**Comparison of change in volume per atom and substitution energy across silicon-doped crystals**

For 19 silicon-doped crystals, the change in volume per atom and substitution energy were calculated with r2SCAN in VASP 6.6.1. The results follow.

<table>
<tr><th>crystal</th><th>crystal structure</th><th>defect</th><th>change in volume (%)</th><th>substitution energy (eV)</th></tr>
<tr><td>Pd2As</td><td>P-62m</td><td>Si-doped, cell of 27 atoms</td><td>−0.574</td><td>−0.87</td></tr>
<tr><td>ZnCu2GeTe4</td><td>I-42m</td><td>Si-doped, cell of 32 atoms</td><td>−0.583</td><td>0.01</td></tr>
<tr><td>Sc2GaInO6</td><td>R3</td><td>Si-doped, cell of 40 atoms</td><td>−0.163</td><td>0.31</td></tr>
<tr><td>Al2CdS4</td><td>I-4</td><td>Si-doped, cell of 35 atoms</td><td>0.622</td><td>3.47</td></tr>
<tr><td>AlGaIn2As4</td><td>P3m1</td><td>Si-doped, cell of 32 atoms</td><td>0.214</td><td>1.90</td></tr>
<tr><td>ScGaN2</td><td>P3m1</td><td>Si-doped, cell of 36 atoms</td><td>−0.266</td><td>0.11</td></tr>
<tr><td>CdGeO3</td><td>R-3c</td><td>Si-doped, cell of 40 atoms</td><td>−1.407</td><td>−2.60</td></tr>
<tr><td>AlIn2SbAs2</td><td>P3m1</td><td>Si-doped, cell of 24 atoms</td><td>0.247</td><td>1.86</td></tr>
<tr><td>AlPt3</td><td>I4/mcm</td><td>Si-doped, cell of 32 atoms</td><td>0.001</td><td>0.99</td></tr>
<tr><td>AlBO3</td><td>R-3c</td><td>Si-doped, cell of 40 atoms</td><td>2.464</td><td>3.66</td></tr>
<tr><td>BaAl4</td><td>I4/mmm</td><td>Si-doped, cell of 25 atoms</td><td>−0.897</td><td>0.01</td></tr>
<tr><td>AlGaCu2O4</td><td>P-3m1</td><td>Si-doped, cell of 32 atoms</td><td>−0.942</td><td>0.00</td></tr>
<tr><td>GaFe</td><td>CsCl type</td><td>Si-doped, cell of 32 atoms</td><td>−0.265</td><td>−0.32</td></tr>
<tr><td>Al2GaSb3</td><td>P3m1</td><td>Si-doped, cell of 24 atoms</td><td>−2.173</td><td>1.16</td></tr>
<tr><td>GaInCu2O4</td><td>P-3m1</td><td>Si-doped, cell of 32 atoms</td><td>−0.365</td><td>0.29</td></tr>
<tr><td>VAl3</td><td>I4/mmm</td><td>Si-doped, cell of 36 atoms</td><td>−0.565</td><td>0.37</td></tr>
<tr><td>Ga5BP6</td><td>P3m1</td><td>Si-doped, cell of 36 atoms</td><td>0.311</td><td>1.89</td></tr>
<tr><td>In3AsP2</td><td>P-3m1</td><td>Si-doped, cell of 24 atoms</td><td>0.613</td><td>1.28</td></tr>
<tr><td>Li2GaIr</td><td>F-43m</td><td>Si-doped, cell of 32 atoms</td><td>−0.595</td><td>−0.56</td></tr>
</table>

Si-doped AlBO3 shows the largest change in volume per atom of the set, 2.464 %, and Si-doped Al2GaSb3 the smallest, −2.173 %. A higher substitution energy generally goes with a larger change in volume per atom. The trend does not hold for Si-doped Al2GaSb3 against Si-doped GaFe. Although Si-doped Al2GaSb3 has a higher substitution energy, 1.16 eV compared with −0.32 eV, its change in volume per atom of −2.173 % is smaller than the −0.265 % of Si-doped GaFe. The defects are neutral. Their energies refer to atoms exchanged with the pure elements.